Calculated degree of spin polarisation near the Fermi level and lattice parameter b of crystals of space group Pmn2_1

The table below listed the degree of spin polarisation near the Fermi level and lattice parameter b of 12 crystals of space group Pmn2_1, all calculated with PBEsol in VASP.

| crystal | degree of spin polarisation (%) | b (Å) |
|---|---|---|
| VCoAs2 | 3 | 5.470 |
| FeBiI | 49 | 5.839 |
| FeBiBr | 48 | 6.079 |
| VFeAs2 | 2 | 5.606 |
| MnCoB2 | 46 | 5.220 |
| VNiAs2 | 27 | 5.538 |
| MnFeP2 | 50 | 5.181 |
| Mn2AlB | 6 | 6.492 |
| TiMnSi2 | 46 | 5.772 |
| MnGaFeBi | 19 | 6.027 |
| Cr2SbAs | 12 | 5.816 |
| VNiSiGe | 13 | 5.223 |

Reading down the column, we found the highest degree of spin polarisation near the Fermi level for MnFeP2 (50 %) and the lowest degree of spin polarisation near the Fermi level for VFeAs2 (2 %). Comparing the columns for lattice parameter b and degree of spin polarisation near the Fermi level revealed no clear tendency in either direction. The 4 crystals that contain arsenic had a mean degree of spin polarisation near the Fermi level of 11 %, against 35 % for the rest.